The table lists substitution energy, distance to the site's neighbours and change in volume per atom for 8 point defects in crystals that contain tellurium, calculated at the PBE+D3(BJ) level with VASP 6.6.1.

| crystal | crystal structure | defect | substitution energy (eV) | mean distance to neighbours (Å) | change in volume (%) |
|---|---|---|---|---|---|
| NbTeSe | P-6m2 | Bi-doped, cell of 36 atoms | 1.824 | 2.988 | 0.49 |
| Sn2TeSeS2 | P3m1 | Bi-doped, −2% biaxial strain in the (0001) plane, cell of 24 atoms | -0.132 | 2.981 | 2.69 |
| Sb4Te3S3 | Cm | Cl-doped, cell of 30 atoms | -0.346 | 2.929 | 0.44 |
| BiSb3Te6 | Cm | Ti-doped, cell of 30 atoms | -0.920 | 2.838 | -1.46 |
| ZrSnTe4 | P-3m1 | Ga-doped, cell of 24 atoms | 0.076 | 2.819 | -1.95 |
| TiMoTe2Se2 | P-6m2 | Br-doped, −0.8% biaxial strain in the (0001) plane, cell of 24 atoms | 0.887 | 2.622 | -0.29 |
| Pt2TeS3 | P3m1 | Cl-doped, cell of 24 atoms | 0.166 | 2.614 | 2.24 |
| TiSnTe2S2 | P3m1 | P-doped, cell of 24 atoms | 1.026 | 2.540 | 0.60 |

The table gives no sign of a systematic relation between distance to the site's neighbours and substitution energy.

Each defect is neutral, and atoms that are added or removed are exchanged with the pure elements.